## Computed defect formation energy and maximum gap near the Fermi level for point defects in crystals that contain germanium

Below are the defect formation energy and maximum gap near the Fermi level of 14 point defects in crystals that contain germanium. All values come from calculations with PBEsol in VASP 6.6.1.

| crystal | crystal structure | defect | defect formation energy (eV) | max. gap near the Fermi level (eV) |
|---|---|---|---|---|
| SiGeSn2O8 | I-4 | Si-on-Sn antisite (4-fold site), cell of 24 atoms | −1.04 | 1.28 |
| Ge3Sn3N8 | P-6 | Li interstitial, cell of 29 atoms | −0.50 | 0.50 |
| SiGeO4 | C222_1 | Li interstitial, cell of 25 atoms | −0.39 | 3.88 |
| Si3Ge7 | R3m | Li interstitial, cell of 31 atoms | 0.17 | 0.39 |
| GeSb2Te4 | – | Te vacancy (next to 3 Ge and 3 Sb), sheet, cell of 27 atoms | 1.66 | 0.27 |
| MnGeO3 | R-3 | Ge vacancy, cell of 39 atoms | 2.00 | 0.42 |
| Si3Ge3N8 | R3 | H interstitial, cell of 29 atoms | 2.38 | 2.99 |
| SiGe5N8 | R-3m | N vacancy (next to 3 Ge and 1 Si), cell of 27 atoms | 2.66 | 0.99 |
| Li2GePbS4 | I-42m | Li vacancy, cell of 31 atoms | 3.31 | 2.09 |
| GeSnO4 | Cmmm | O vacancy (next to 2 Ge and 1 Sn), cell of 23 atoms | 3.80 | 1.63 |
| ScNbGe2O8 | I-4 | O vacancy (site 1 of 2), cell of 23 atoms | 3.83 | 1.46 |
| ZnTl2GeSe4 | I-42m | Ge vacancy, cell of 31 atoms | 4.16 | 0.30 |
| Si2GeSnO8 | Cmm2 | O vacancy (next to 1 Ge, 1 Si and 1 Sn), cell of 23 atoms | 4.52 | 1.92 |
| Al4GeO8 | C2/m | O vacancy (next to 2 Al and 1 Ge), cell of 25 atoms | 5.57 | 2.42 |

Among these crystals, the Li interstitial in SiGeO4 has the largest maximum gap near the Fermi level, at 3.88 eV, while the Te vacancy in GeSb2Te4 has the smallest, at 0.27 eV. Across this set, the maximum gap near the Fermi level does not follow the defect formation energy in any clear way.